We calculated the maximum atomic spin moment and gap between filled and empty levels of 10 point defects in crystals that contain oxygen with SCAN+rVV10, using VASP, and the results are listed below. Before running these calculations, we relaxed all structures with HSE06.

\begin{tabular}{lrrrr}
\hline
crystal & crystal structure & defect & max. spin moment of an atom (μB) & gap between filled and empty levels (eV) \\
\hline
BaLa2PdO5 & P4/mbm & Fe-doped, cell of 36 atoms & 3.54 & 1.538 \\
Ga4CdO7 & C2/c & Ga vacancy (site 2 of 2), cell of 23 atoms & 0.74 & 1.101 \\
SiO2 & rutile & Ir-doped, cell of 48 atoms & 0.66 & 0.723 \\
La2MgHfO6 & P2\_1/c & 8.33\% N & 0.54 & 1.135 \\
Bi2S3O12 & C2/c & P-doped, cell of 34 atoms & 0.39 & 1.942 \\
MgAl2O4 & Cmcm & As-doped, cell of 70 atoms & 0.39 & 1.476 \\
SrCa4O5 & C2/m & P-doped, cell of 30 atoms & 0.34 & 0.530 \\
TiZnO3 & R3c & As-doped, cell of 40 atoms & 0.34 & 0.855 \\
HfO2 & P2\_1/c & Br-doped, cell of 24 atoms & 0.33 & 0.453 \\
GeO2 & P3\_121 & Bi-doped, cell of 27 atoms & 0.24 & 0.471 \\
\hline
\end{tabular}

- If you compare pairs of crystals, the one with the larger maximum atomic spin moment mostly also has the larger gap between filled and empty levels.
- Compare the Ga vacancy in Ga4CdO7 with P-doped Bi2S3O12: the Ga vacancy in Ga4CdO7 has a larger maximum atomic spin moment (0.74 μB versus 0.39 μB), and still its gap between filled and empty levels of 1.101 eV is smaller than the 1.942 eV of P-doped Bi2S3O12.
- The maximum atomic spin moment ranges from 0.24 μB for Bi-doped GeO2 up to 3.54 μB for Fe-doped BaLa2PdO5.